Here are 14 crystals that contain silicon. The columns show band gaps. These are calculated values. The method is PBE+D3, and the program is CP2K 2026.2. The structures came from an earlier relaxation. That relaxation used PBEsol. The atomic mass values are not results of the calculations. They follow from the composition in the formula.

```
crystal       structure  band gap (eV)  mean atomic mass (u)
SiO2             I4/mmm          6.245                    20
SiO2               Pbcn          5.532                    20
MgSiN2           Pna2_1          4.149                    20
Si3GeO8            P321          3.922                    24
Si3SnO8            Immm          3.436                    28
K2La2SiC3O12         Pm          3.403                    31
ZnSiO3              R32          3.220                    28
SiGeO4             Cmmm          3.045                    27
Si6SnC7             R3m          0.766                    27
Si3As4             P31c          0.285                    55
Si2GeSn5          I-42m          0.000                    90
Si8GeC7              Pm          0.000                    24
Ba2Si3Ge           Imm2          0.000                    72
SiGe2Sn             R3m          0.000                    73
```

The mean band gap is 4.115 eV for the 7 crystals that contain oxygen. It is 0.743 eV for the remaining ones. A higher mean atomic mass mostly goes with a smaller band gap. The link is not strict. K2La2SiC3O12 and Si8GeC7 break this trend. K2La2SiC3O12 has the higher mean atomic mass of the two, 31 u against 24 u. Yet its band gap is larger: 3.403 eV against 0.000 eV.